The data set covers 11 films with (100) faces. For each of them the surface energy and mean nearest-neighbour distance were calculated in GPAW with PBEsol, and the results are listed in the table.

<table>
<tr><th>crystal</th><th>crystal structure</th><th>film</th><th>surface energy (J/m²)</th><th>mean nearest-neighbour distance (Å)</th></tr>
<tr><td>NbAsP(100)</td><td>C2/m</td><td>7.9 Å</td><td>2.32</td><td>2.42</td></tr>
<tr><td>Ti2Si3Ge(100)</td><td>C2</td><td>4.2 Å</td><td>1.74</td><td>2.47</td></tr>
<tr><td>Ba3Ge2(100)</td><td>P4_32_12</td><td>9.4 Å</td><td>0.60</td><td>2.99</td></tr>
<tr><td>LiCuS2(100)</td><td>Pnnm</td><td>11.7 Å</td><td>0.32</td><td>2.29</td></tr>
<tr><td>YClO(100)</td><td>P4/nmm</td><td>9.7 Å</td><td>0.85</td><td>2.41</td></tr>
<tr><td>PdPtGe2(100)</td><td>Pmn2_1</td><td>5.5 Å</td><td>1.39</td><td>2.46</td></tr>
<tr><td>Zr2TaGe2(100)</td><td>P4/mbm</td><td>3.5 Å</td><td>2.53</td><td>2.74</td></tr>
<tr><td>YCuAs2(100)</td><td>P4/nmm</td><td>5.8 Å</td><td>1.37</td><td>2.59</td></tr>
<tr><td>NiPtW(100)</td><td>Imm2</td><td>6.8 Å</td><td>3.02</td><td>2.54</td></tr>
<tr><td>WSiGe(100)</td><td>P4/nmm</td><td>11.4 Å</td><td>2.54</td><td>2.58</td></tr>
<tr><td>Al5Ag(100)</td><td>C2/m</td><td>7.0 Å</td><td>0.95</td><td>2.83</td></tr>
</table>

There is no evident connection between the surface energy and the mean nearest-neighbour distance of the crystals listed here. Of all entries, NiPtW(100) has the highest surface energy, at 3.02 J/m², while LiCuS2(100) has the lowest surface energy, at 0.32 J/m².